We calculated band gaps for 9 crystals with the wurtzite structure with AM05, using ABINIT 10.8.3, and put the results in the table below. The geometries come from an earlier relaxation with PBEsol. The mean atomic mass follows directly from the chemical formula, so no calculation was needed for it.

\begin{tabular}{lrr}
\hline
crystal & mean atomic mass (u) & band gap (eV) \\
\hline
HgSe & 140 & 0.00 \\
GaAs & 72 & 0.47 \\
CdSe & 96 & 0.62 \\
GaP & 50 & 1.35 \\
ZnSe & 72 & 1.37 \\
GaN & 42 & 1.97 \\
ZnS & 49 & 2.26 \\
GeC & 42 & 2.30 \\
MgSe & 52 & 2.67 \\
\hline
\end{tabular}

The largest band gap in the table belongs to MgSe, at 2.67 eV, and the smallest to HgSe, at 0.00 eV. Mean atomic mass and band gap mostly pull in opposite directions in this table. It doesn't hold for MgSe compared with GaN. Its mean atomic mass is higher (52 u against 42 u), yet its band gap, at 2.67 eV, is larger than that of GaN, at 1.97 eV.